Here we list band gap and mean nearest-neighbour distance for 6 crystals of space group Ima2. The calculations used PBE and were run in VASP. Unlike the other values, the mean atomic mass does not come from the calculations. It is fixed by the formula.

```
crystal	band gap (eV)	mean atomic mass (u)	mean nearest-neighbour distance (Å)
GaAlSb2	0.2	85	2.693
PrMnCo	0.0	85	2.634
CaZnCd	0.0	73	2.870
GaAlP2	1.6	40	2.382
GaAlAs2	0.8	62	2.483
GaAlN2	2.6	31	1.918
```

Sorting by mean nearest-neighbour distance roughly reverses the order by band gap. Crystals with a larger mean nearest-neighbour distance mostly have a smaller band gap. GaAlSb2 is an exception. Its mean nearest-neighbour distance is larger than that of PrMnCo (2.693 Å against 2.634 Å). Yet its band gap is larger: 0.2 eV against 0.0 eV.